### Point defects in crystals that contain oxygen and their calculated change in volume per atom and distance to the site's neighbours

The following values are calculated, not measured: change in volume per atom and distance to the site's neighbours for 9 point defects in crystals that contain oxygen, obtained with PBEsol in VASP 6.6.1.

```
crystal     crystal structure                      defect  change in volume (%)  mean distance to neighbours (Å)
Al2O3                    C2/m                     5.56% N                   0.9                             1.85
LiCd5O3F5                 R3m  Ga-doped, cell of 28 atoms                  -3.7                             1.89
Mg2Zn3O5                  R3m                    11.1% Ga                   0.8                             1.89
NaLaTi2O6               I-42m                      25% Nb                   2.4                             1.98
MgZn4O5                  Imm2                      25% Fe                   0.3                             1.99
ZnCdO2                   P3m1                    11.1% Mg                   0.0                             2.01
ZnO               zinc blende  In-doped, cell of 32 atoms                   2.6                             2.09
MgO                 rock salt  Cu-doped, cell of 54 atoms                   0.0                             2.13
ZnCdSiGeO6                 R3  Cu-doped, cell of 40 atoms                  -1.8                             2.21
```

The distance to the site's neighbours ranges from 1.85 Å for Al2O3 with 5.56% N to 2.21 Å for Cu-doped ZnCdSiGeO6. Comparing the change in volume per atom with the distance to the site's neighbours across the table, no consistent relation emerges.